**Worked example: maximum gap near the Fermi level and maximum atomic spin moment of point defects in crystals that contain zinc**

Using LAK as implemented in VASP, the maximum gap near the Fermi level and maximum atomic spin moment were calculated for 9 point defects in crystals that contain zinc. The results are shown below. A relaxation with PBE preceded these calculations and provided the crystal structures.

```
crystal     crystal structure                                                                                 defect  max. gap near the Fermi level (eV)  max. spin moment of an atom (μB)
MgZnSi2O6                  R3                                                                                 25% Ga                               4.699                              0.14
Mg2Zn3CdO6               P3m1                                                              N-doped, cell of 36 atoms                               0.957                              0.54
Ca4ZnO5                  I4/m                                                                               8.33% Ga                               1.757                              0.34
MgZnW2O8                   P2                                                             Ta-doped, cell of 24 atoms                               3.387                              0.13
MgZn2O3                  P3m1  Zn vacancy (site 2 of 2), +0.75% biaxial strain in the (0001) plane, cell of 23 atoms                               1.859                              0.43
MgZnO2                   R-3m                 Zn vacancy, −1.6% biaxial strain in the (0001) plane, cell of 27 atoms                               3.714                              0.15
ZnAl6SnN8                  Pm                                                              C-doped, cell of 32 atoms                               3.042                              0.17
Mg5ZnO6                  C2/m                                                                                16.7% N                               2.401                              0.56
ZnCO3                    R-3c                                                             Sb-doped, cell of 40 atoms                               3.370                              0.36
```

The maximum gap near the Fermi level ranges from 0.957 eV for N-doped Mg2Zn3CdO6 up to 4.699 eV for MgZnSi2O6 with 25% Ga. Crystals with a larger maximum atomic spin moment mostly have a smaller maximum gap near the Fermi level. A case that runs against it is Mg5ZnO6 with 16.7% N, whose maximum atomic spin moment of 0.56 μB exceeds the 0.34 μB of Ca4ZnO5 with 8.33% Ga, while its maximum gap near the Fermi level of 2.401 eV is larger than the value for Ca4ZnO5 with 8.33% Ga, 1.757 eV.